The calculations covered 13 oxygen vacancies. They were done in MACE with MACE-MPA-0+D3(BJ). The table records the maximum shift of a host atom and defect formation energy for each.

| crystal | crystal structure | defect | max. shift of a host atom (Å) | defect formation energy (eV) |
|---|---|---|---|---|
| LiBO2 | P2_1/c | O vacancy (3-fold site), cell of 31 atoms | 0.66 | 6.5 |
| Zr2SiGeO8 | Cmm2 | O vacancy (site 3 of 4), cell of 23 atoms | 0.66 | 4.8 |
| Sb2Te2O | C2/m | O vacancy, cell of 29 atoms | 0.58 | 3.0 |
| InCu7O4 | C2/m | O vacancy (3-fold site), cell of 23 atoms | 0.53 | 2.1 |
| Hf3GeO8 | C2 | O vacancy (site 2 of 4), cell of 23 atoms | 0.50 | 5.9 |
| Na2CO3 | C2/m | O vacancy (site 1 of 2), cell of 35 atoms | 0.48 | 5.0 |
| TiO2 | P4_2/mnm | O vacancy, cell of 23 atoms | 0.36 | 4.9 |
| MgZn2O3 | Cmc2_1 | O vacancy (site 2 of 3), cell of 23 atoms | 0.32 | 5.4 |
| MgZn3O4 | Amm2 | O vacancy (next to 2 Mg and 2 Zn), cell of 31 atoms | 0.27 | 5.4 |
| ZrGe3O8 | Pmmm | O vacancy (site 1 of 4), cell of 35 atoms | 0.23 | 4.2 |
| Sr2PdO3 | Immm | O vacancy (next to 2 Pd), cell of 29 atoms | 0.21 | 2.9 |
| ZrHf3O8 | P1 | O vacancy (site 1 of 8), cell of 35 atoms | 0.21 | 5.7 |
| MgZn4O5 | R-3m | O vacancy (site 1 of 3), cell of 39 atoms | 0.13 | 5.9 |

In these crystals, the maximum shift of a host atom did not follow the defect formation energy in any clear way. The defect formation energy ranged from 2.1 eV for the O vacancy in InCu7O4 to 6.5 eV for the O vacancy in LiBO2. The defects carried no charge. Their energies assumed atoms were exchanged with the pure elements.